We worked through 14 films with (11-20) faces in GPAW 26.7.0, computing the minimum direct gap, ionisation energy, surface energy and electron affinity of each with PBEsol, and the results went into the table below.

\begin{tabular}{lrrrrrr}
\hline
crystal & crystal structure & film & minimum direct gap (eV) & ionisation energy (eV) & surface energy (J/m²) & electron affinity (eV) \\
\hline
MgZnO2(11-20) & R-3m & 4.5 Å & 0.3 & 4.3 & 2.0 & 4.0 \\
AlBN2(11-20) & P3m1 & 4.3 Å & 2.0 & 5.0 & 1.6 & 3.1 \\
Ga2CS(11-20) & R3m & 7.0 Å & 1.2 & 5.2 & 1.1 & 4.1 \\
Al2InP3(11-20) & P3m1 & 4.0 Å & 2.2 & 5.9 & 0.7 & 3.8 \\
Al2SbAs(11-20) & P3m1 & 4.2 Å & 1.7 & 5.5 & 0.5 & 3.8 \\
Al3Sb2As(11-20) & P3m1 & 4.2 Å & 1.7 & 5.3 & 0.5 & 3.8 \\
AlBP2(11-20) & P3m1 & 13.9 Å & 0.7 & 4.6 & 0.5 & 4.2 \\
AlInSbAs(11-20) & P3m1 & 10.8 Å & 0.9 & 5.0 & 0.5 & 4.1 \\
InBiTe2(11-20) & R-3m & 4.5 Å & 0.5 & 4.3 & 0.3 & 4.0 \\
Pb2TeS(11-20) & P3m1 & 8.6 Å & 0.9 & 4.5 & 0.3 & 3.9 \\
ZnCdTeSe(11-20) & R3m & 4.3 Å & 2.1 & 5.6 & 0.3 & 3.5 \\
MgZn2Te3(11-20) & P3m1 & 4.4 Å & 2.5 & 5.6 & 0.3 & 3.0 \\
Hg3Te2Se(11-20) & P3m1 & 6.8 Å & 0.7 & 5.0 & 0.2 & 4.3 \\
LiAgCl2(11-20) & R-3m & 3.7 Å & 4.0 & 7.1 & 0.2 & 3.2 \\
\hline
\end{tabular}

For minimum direct gap, the range ran from 0.3 eV for MgZnO2(11-20) up to 4.0 eV for LiAgCl2(11-20). We saw ionisation energy follow minimum direct gap in the main, so that a larger minimum direct gap usually went with a higher ionisation energy. An exception we marked was AlBN2(11-20). Its minimum direct gap of 2.0 eV was larger than the 1.2 eV of Ga2CS(11-20), but its ionisation energy of 5.0 eV came out lower than the 5.2 eV of Ga2CS(11-20). We saw the same thing again with Pb2TeS(11-20) and Hg3Te2Se(11-20). Of the two, Pb2TeS(11-20) had the larger minimum direct gap (0.9 eV versus 0.7 eV), and still it had the lower ionisation energy, 4.5 eV versus 5.0 eV.